The table below lists the density of states near the Fermi level and volume per atom of 7 crystals of space group R-3c. All values were calculated with PBE in VASP 6.6.1.

```
crystal	DOS within 0.2 eV of the Fermi level (states/eV per atom)	volume per atom (Å³)
Ag2I3	1.14	32.9
Ag2Cl3	1.12	23.6
Ag2Br3	1.11	27.3
LaFeO3	0.55	12.3
TlFeO3	0.49	11.4
ZnWO3	0.45	11.0
Zr3O	0.44	18.1
```

The density of states near the Fermi level spans a range from 0.44 states/eV per atom for Zr3O up to 1.14 states/eV per atom for Ag2I3. These are the lowest and highest values in the table. Comparing any two crystals in the table, the one with the higher density of states near the Fermi level will usually have the larger volume per atom too. This is a general pattern rather than a rule without exceptions. TlFeO3 does not follow this pattern. Its density of states near the Fermi level of 0.49 states/eV per atom is higher than the 0.44 states/eV per atom of Zr3O, yet its volume per atom, 11.4 Å³, is smaller than that of Zr3O (18.1 Å³). The 4 crystals that contain oxygen have a mean density of states near the Fermi level of 0.48 states/eV per atom, while the rest have a mean of 1.12 states/eV per atom. We might expect a steady trend when one element moves down its group. In Ag2Cl3 1.12 states/eV per atom, Ag2Br3 1.11 states/eV per atom, Ag2I3 1.14 states/eV per atom, however, the density of states near the Fermi level goes up at some steps and down at others. Looking only at the density of states near the Fermi level, we could hardly tell Ag2I3 (1.14 states/eV per atom) from Ag2Cl3 (1.12 states/eV per atom). Their volume per atom, however, is clearly different, with 32.9 Å³ for Ag2I3 and 23.6 Å³ for Ag2Cl3.